### The minimum direct gap and ionisation energy of single layers that contain oxygen

For 12 single layers that contain oxygen, the following table gives the minimum direct gap and ionisation energy as calculated with HSE06@PBE in GPAW 26.7.0. Before these calculations, all structures were relaxed with r2SCAN.

| crystal | minimum direct gap (eV) | ionisation energy (eV) |
|---|---|---|
| PbO | 3.5 | 5.701 |
| MgSnO2 | 3.3 | 5.737 |
| GeO | 3.9 | 6.468 |
| WO2 | 2.7 | 6.642 |
| SnPHO3 | 5.3 | 6.879 |
| BiBrO | 4.0 | 7.931 |
| BiOF | 5.3 | 7.939 |
| BiClO | 4.7 | 8.154 |
| CdMoTeO6 | 4.8 | 8.875 |
| SnO2 | 4.9 | 9.650 |
| CdMoSeO6 | 5.1 | 9.657 |
| ZrMo2O8 | 5.2 | 9.980 |

On average, the minimum direct gap is 5.0 eV for the 3 crystals that contain molybdenum and 4.2 eV for the rest. If you sort the crystals by minimum direct gap, the ionisation energy generally climbs along with it, if not at every single step.

Not all crystals follow this pattern. The minimum direct gap is larger for SnPHO3 (5.3 eV) than for CdMoTeO6 (4.8 eV), whereas the ionisation energy of SnPHO3 (6.879 eV) is lower than that of CdMoTeO6 (8.875 eV). Comparing BiOF with SnO2 gives a further exception. Although BiOF has the larger minimum direct gap of the two (5.3 eV versus 4.9 eV), its ionisation energy is lower: 7.939 eV for BiOF and 9.650 eV for SnO2.